This section records the shear modulus and lattice parameter c calculated for 13 crystals of space group Fmm2. All values came from PBEsol calculations carried out in VASP.

| crystal | shear modulus (GPa) | c (Å) |
|---|---|---|
| Si3Ge2C3 | 117.20 | 9.3674 |
| GaAgHg2Se2S2 | 16.82 | 11.4671 |
| Al2Ga2SbAs3 | 37.62 | 11.5540 |
| CsRbPt3S4 | 9.31 | 13.2790 |
| Al3Cu2Sn | 52.60 | 8.6160 |
| Si3Sn | 35.80 | 10.1624 |
| Al2GaInSb2As2 | 30.70 | 11.9762 |
| Si3Pb | 29.04 | 10.4122 |
| Mg2ZnHgTe2S2 | 16.62 | 11.7777 |
| Zn2Cd2Se3S | 21.50 | 11.7052 |
| Si3Ge | 43.52 | 9.5469 |
| Na4Mg2SeS3 | 12.48 | 12.8962 |
| MgCu2SiSe2S2 | 26.70 | 10.4339 |

A smaller lattice parameter c was usually found in the crystals whose shear modulus was higher. One exception was Al2GaInSb2As2, whose shear modulus of 30.70 GPa was higher than the 16.82 GPa of GaAgHg2Se2S2, while its lattice parameter c, 11.9762 Å, was larger than that of GaAgHg2Se2S2, 11.4671 Å.

The tendency was likewise broken by Al2Ga2SbAs3 relative to Si3Pb. With 37.62 GPa, the shear modulus of Al2Ga2SbAs3 was higher than the 29.04 GPa of Si3Pb, whereas the lattice parameter c of Al2Ga2SbAs3 was larger, at 11.5540 Å compared with 10.4122 Å. A mean shear modulus of 17.24 GPa was found for the 6 crystals that contain sulfur, against 49.50 GPa for the rest.